### Table of maximum atomic spin moment and density of states near the Fermi level: films with (11-20) faces

We calculated maximum atomic spin moment and density of states near the Fermi level for 7 films with (11-20) faces with r2SCAN+rVV10, running VASP 6.6.1. The values follow. Relaxation of the structures was done earlier, with PBEsol.

| crystal | crystal structure | film | max. spin moment of an atom (μB) | DOS within 0.2 eV of the Fermi level (states/eV per atom) |
|---|---|---|---|---|
| TiTaSiGe(11-20) | – | 7 Å, Ge at the surface | 0.55 | 0.59 |
| Co3Si2(11-20) | P-6m2 | 3.8 Å | 1.38 | 0.85 |
| Co3Ge2(11-20) | P-6m2 | 7.8 Å | 1.49 | 0.63 |
| FePdSi4(11-20) | R-3m | 3.8 Å | 1.62 | 0.43 |
| CrB2(11-20) | P6/mmm | 7.4 Å | 1.67 | 0.46 |
| CoNi(11-20) | R-3m | 4.9 Å | 2.06 | 1.04 |
| FeNi(11-20) | WC type | 8.6 Å | 3.15 | 0.61 |

No clear link between maximum atomic spin moment and density of states near the Fermi level appears here. Mean maximum atomic spin moment: 1.18 μB for the 3 crystals that contain silicon, 2.09 μB for the others. Maximum atomic spin moment ranges from 0.55 μB for TiTaSiGe(11-20) to 3.15 μB for FeNi(11-20).